The bulk modulus, density of states near the Fermi level and elastic constant C13 in the following table were computed in the unnamed plane-wave code with PBEsol, for 11 crystals of space group P4/nmm that contain nitrogen.

| crystal | bulk modulus (GPa) | DOS within 0.2 eV of the Fermi level (states/eV per atom) | C13 (GPa) |
|---|---|---|---|
| TaCrN | 324.04 | 0.35 | 151 |
| TaRuN | 320.45 | 0.69 | 193 |
| TiNbN2 | 317.39 | 0.43 | 136 |
| NbRuN | 308.08 | 0.70 | 191 |
| ZrNbN2 | 293.32 | 0.38 | 109 |
| HfTiN2 | 274.32 | 0.38 | 106 |
| TiWN | 256.53 | 0.80 | 164 |
| HfTaN | 222.61 | 0.46 | 153 |
| TaAlN | 155.95 | 0.37 | 99 |
| LaMgBN | 98.79 | 0.34 | 40 |
| Gd2BiN | 72.32 | 0.10 | 24 |

The density of states near the Fermi level ranges from 0.10 states/eV per atom for Gd2BiN to 0.80 states/eV per atom for TiWN. There is a general tendency for the density of states near the Fermi level and the elastic constant C13 to rise together, though not in every case. Compare HfTiN2 and TaCrN: the density of states near the Fermi level is higher for HfTiN2 (0.38 states/eV per atom, against 0.35 states/eV per atom), but the elastic constant C13 is lower (106 GPa, against 151 GPa).